# Lattice parameter a, effective electron mass and minimum direct gap: calculated values for crystals of space group P-4m2 that contain sulfur

For 6 crystals of space group P-4m2 that contain sulfur, the lattice parameter a, effective electron mass and minimum direct gap were calculated with r2SCAN in GPAW. The results are listed in the table below. No calculation is involved in the mean atomic mass, which follows from the composition given by the formula.

```
crystal  a (Å)  electron mass (mₑ)  mean atomic mass (u)  minimum direct gap (eV)
Pb2SeS   4.764                0.44                 131.4                    1.091
CdPbS2   4.339                0.38                  95.9                    1.652
ZnPbS2   4.049                0.36                  84.2                    1.918
CdZnS2   3.948                0.17                  60.5                    1.919
CsKMgS2  4.678                0.44                  52.1                    2.728
ZnBeS2   3.610                0.41                  34.6                    3.633
```

There is a general tendency for the lattice parameter a to be smaller where the minimum direct gap is larger. CsKMgS2 and ZnPbS2 run against this tendency. Although the minimum direct gap of CsKMgS2 is larger, 2.728 eV as against 1.918 eV, its lattice parameter a (4.678 Å) is larger than that of ZnPbS2 (4.049 Å). The 3 crystals that contain zinc have a mean lattice parameter a of 3.869 Å. For the others the mean is 4.594 Å. Of the crystals listed, Pb2SeS has the largest lattice parameter a, 4.764 Å, and ZnBeS2 has the smallest, 3.610 Å.